I calculated the static permittivity, electronic permittivity, mean nearest-neighbour distance and density of 15 crystals that contain oxygen with r2SCAN+D3(BJ)-ATM, using the unnamed plane-wave code, and the values are collected below.

| crystal | static relative permittivity | electronic relative permittivity | mean nearest-neighbour distance (Å) | density (g/cm³) |
|---|---|---|---|---|
| ZnSnO3 (R-3) | 13 | 4.242 | 2.026 | 6.8 |
| HfZnO3 (R-3) | 19 | 4.330 | 2.029 | 8.5 |
| ZnCdC2O6 (R-3) | 9 | 3.195 | 1.468 | 4.8 |
| LuYV2O8 (I-4) | 16 | 4.733 | 1.821 | 6.0 |
| ThO2 (fluorite) | 20 | 4.512 | 2.422 | 10.0 |
| ZnSnO3 (R3c) | 15 | 4.304 | 2.000 | 6.9 |
| SiO2 (rutile) | 10 | 3.252 | 1.758 | 4.3 |
| Sr2TaAlO6 (Fm-3m) | 23 | 4.018 | 2.083 | 6.8 |
| SrTiO3 (R-3) | 16 | 4.303 | 1.997 | 4.6 |
| BaTiO3 (R3m) | 44 | 5.332 | 2.055 | 6.0 |
| Ti2SiGeO8 (I-4m2) | 31 | 5.425 | 1.723 | 4.5 |
| Y3AlO6 (R3) | 16 | 3.870 | 2.029 | 5.2 |
| SnO2 (I-42d) | 5 | 2.806 | 1.943 | 3.9 |
| Ba2ScTaO6 (Fm-3m) | 36 | 4.555 | 2.190 | 7.1 |
| BaZrO3 (cubic perovskite) | 52 | 4.484 | 2.272 | 6.2 |

Of all entries, Ti2SiGeO8 shows the highest electronic permittivity, at 5.425, while the lowest electronic permittivity belongs to SnO2, at 2.806. Crystals with a higher static permittivity mostly have a higher electronic permittivity as well. Compared with LuYV2O8, Sr2TaAlO6 has a higher static permittivity (23 against 16) and still an electronic permittivity that is lower (4.018 against 4.733). Split by whether they contain titanium, the crystals give mean electronic permittivities of 5.020 (the 3 that do) and 4.025 (the rest).